Here are 16 crystals that contain zirconium. For each one we give the elastic constant C11, Debye temperature and bulk modulus, calculated with PET-OMat-S in UPET.

| crystal | C11 (GPa) | elastic Debye temperature (K) | bulk modulus (GPa) |
|---|---|---|---|
| ZrNb2 (cubic Laves) | 152.77 | 203.16 | 131 |
| ZrPtGe (half-Heusler) | 196.95 | 294.36 | 141 |
| ZrNiRuSi2 (I-4m2) | 252.48 | 460.69 | 174 |
| Zr4Co4Sb3P (P-43m) | 265.33 | 411.65 | 127 |
| Zr3N4 (Fd-3m) | 269.97 | 520.33 | 194 |
| Zr2CrB2 (P4/mbm) | 278.07 | 583.08 | 171 |
| ZrAs (rock salt) | 278.09 | 312.18 | 123 |
| ZrNb2MoN4 (P3m1) | 422.16 | 644.87 | 279 |
| ZrHfCrN3 (P3m1) | 432.83 | 570.54 | 217 |
| Zr3Hf2C5 (R-3m) | 436.36 | 597.26 | 225 |
| ZrHfNbN3 (I4mm) | 446.53 | 527.69 | 261 |
| Zr2RuN3 (P-3m1) | 458.61 | 611.28 | 262 |
| ZrV2C3 (I4/mmm) | 461.16 | 764.17 | 240 |
| ZrTa2Nb2WN6 (P-6) | 464.87 | 560.10 | 280 |
| ZrRu3C (Pm-3m) | 474.79 | 560.40 | 249 |
| Zr4CN3 (Pm-3m) | 487.42 | 657.35 | 236 |

The highest Debye temperature belongs to ZrV2C3 (764.17 K). The lowest Debye temperature belongs to ZrNb2 (203.16 K). Crystals with a higher Debye temperature tend to have a higher elastic constant C11 as well. Compare ZrNb2MoN4 with ZrTa2Nb2WN6. The Debye temperature is 644.87 K for ZrNb2MoN4 and 560.10 K for ZrTa2Nb2WN6. By the tendency, you would expect the opposite of what we find: the elastic constant C11 of ZrNb2MoN4 is lower, 422.16 GPa against 464.87 GPa. Also look at Zr2CrB2 and ZrHfNbN3. With 583.08 K, Zr2CrB2 has a higher Debye temperature than ZrHfNbN3, which has 527.69 K. The elastic constant C11 does not follow. It is 278.07 GPa for Zr2CrB2 and 446.53 GPa for ZrHfNbN3. So the elastic constant C11 of Zr2CrB2 is lower. A similar Debye temperature does not mean a similar elastic constant C11. Zr3N4 and ZrHfNbN3 show this: 520.33 K and 527.69 K for the Debye temperature, but 269.97 GPa and 446.53 GPa for the elastic constant C11. The mean Debye temperature is 644.79 K for the 4 crystals that contain carbon. It is 474.99 K for all the others.